For 8 crystals that contain niobium, we calculated the formation energy, Fermi velocity and mean nearest-neighbour distance with r2SCAN in VASP, and the results are listed in the table.

| crystal | structure | formation energy (eV/atom) | mean Fermi velocity (×10⁵ m/s) | mean nearest-neighbour distance (Å) |
|---|---|---|---|---|
| ZrNbN2 | R-3m | -1.59 | 8.409 | 2.24 |
| NbAlSiC | R3m | -0.23 | 6.132 | 2.25 |
| TaNbSi2 | P4/mmm | -0.14 | 5.956 | 2.57 |
| NbCu | R-3m | 0.28 | 5.652 | 2.74 |
| ZrNbSiGe | Pmmm | -0.41 | 5.590 | 2.68 |
| NbRe3 | Cmmm | 0.05 | 5.463 | 2.69 |
| TiNbCN | P-6m2 | -1.10 | 5.300 | 2.08 |
| Nb2AgRu | P4/mmm | 0.03 | 3.962 | 2.76 |

On the whole, mean nearest-neighbour distance and formation energy move in the same direction here. Crystals with a larger mean nearest-neighbour distance mostly show a higher formation energy. A counterexample is ZrNbN2, which has a larger mean nearest-neighbour distance than TiNbCN (2.24 Å against 2.08 Å) and still a formation energy that is lower (-1.59 eV/atom against -1.10 eV/atom).